Computed density of states near the Fermi level, work function and maximum atomic spin moment of films that contain manganese

Listed below are 17 films that contain manganese together with their density of states near the Fermi level, work function and maximum atomic spin moment. These quantities were computed with PBEsol, and the calculations were run in GPAW.

```
crystal          crystal structure                     film  DOS within 0.2 eV of the Fermi level (states/eV per atom)  work function (eV)  max. spin moment of an atom (μB)
MnPtAs(110)           half-Heusler                   10.5 Å                                                      0.389               4.660                               3.8
Mn2AgPdAs2(001)              P-4m2                   13.0 Å                                                      0.438               4.152                               3.9
Mn2Au5(100)                   C2/m                    4.5 Å                                                      0.459               4.718                               4.0
MnPdGe(10-10)                P-62m                   10.2 Å                                                      0.469               4.567                               3.5
MnAl2Cu(110)                P4/mmm                    5.9 Å                                                      0.576               4.731                               2.8
Mn2AsP(010)                 Pmc2_1                   11.8 Å                                                      0.613               3.776                               2.8
HfMnAu(001)                      –  12 Å, Mn at the surface                                                      0.714               3.731                               4.0
RbMnSb(100)                 P4/nmm                    9.2 Å                                                      0.797               2.555                               3.5
MnAlCdCu(110)                 P4mm                    4.0 Å                                                      0.801               4.435                               3.2
NbMnAs2(11-20)               P-3m1                    6.8 Å                                                      0.862               4.571                               3.4
MnAl2Fe(110)                P4/mmm                    8.1 Å                                                      0.898               4.671                               2.7
LaMnRuSi2(100)               I-4m2                    4.1 Å                                                      0.914               3.680                               3.2
HfMnGe(10-10)                P-62m                    5.7 Å                                                      0.917               3.811                               2.8
VMnAs(100)                  P4/nmm                    7.1 Å                                                      0.947               4.394                               3.2
MnFe2NiPt2(110)             P4/mmm                    7.6 Å                                                      0.947               4.832                               4.0
MnFeNi2(110)                  Pmmm                    4.0 Å                                                      0.978               4.737                               3.4
TiMnSi2(100)                Pmn2_1                    3.8 Å                                                      1.022               4.527                               1.9
```

The work function ranges from 2.555 eV for RbMnSb(100) to 4.832 eV for MnFe2NiPt2(110). The maximum atomic spin moment does not follow the work function in any recognizable way across the crystals listed. The 3 crystals that contain iron have a mean work function of 4.747 eV, while the remaining crystals have a mean of 4.165 eV. For Mn2AsP(010) the work function is 3.776 eV and for HfMnAu(001) it is 3.731 eV, almost the same value, while the maximum atomic spin moment amounts to 2.8 μB for the former and 4.0 μB for the latter.